Calculated electron mean free path at 300 K and density of states near the Fermi level of crystals of space group I4/mmm

In the table, calculated values of the electron mean free path at 300 K and density of states near the Fermi level are given for 17 crystals of space group I4/mmm. The calculations were performed with the unnamed plane-wave code at the PBEsol level.

```
crystal	electron mean free path at 300 K (nm)	DOS within 0.2 eV of the Fermi level (states/eV per atom)
HfH2	17	0.17
Cu2Pd	46	0.28
Nb3Cu2	6	0.61
Sc2BC2	8	0.36
Al3Cu	13	0.35
Zr2HfC3	22	0.14
Ag3Sn	13	0.28
Al4Cu	16	0.35
Nb2Ru	3	0.93
AgPt2	6	1.20
Pt2Ge	23	0.27
CaPd2Si2	7	0.53
Ta2Mo	8	0.90
SrPd2Ge2	4	0.55
Ta2W	7	0.91
ZrTi3N4	4	0.41
Al3Ru2	21	0.27
```

The extremes of the density of states near the Fermi level are given by AgPt2 with 1.20 states/eV per atom at the upper end and by Zr2HfC3 with 0.14 states/eV per atom at the lower end. A longer electron mean free path at 300 K is, in most cases, accompanied by a lower density of states near the Fermi level. Not every pair fits. For Ta2Mo the electron mean free path at 300 K is 8 nm and the density of states near the Fermi level is 0.90 states/eV per atom. For ZrTi3N4 they are 4 nm and 0.41 states/eV per atom. The density of states near the Fermi level of Ta2Mo is higher, although its electron mean free path at 300 K is longer.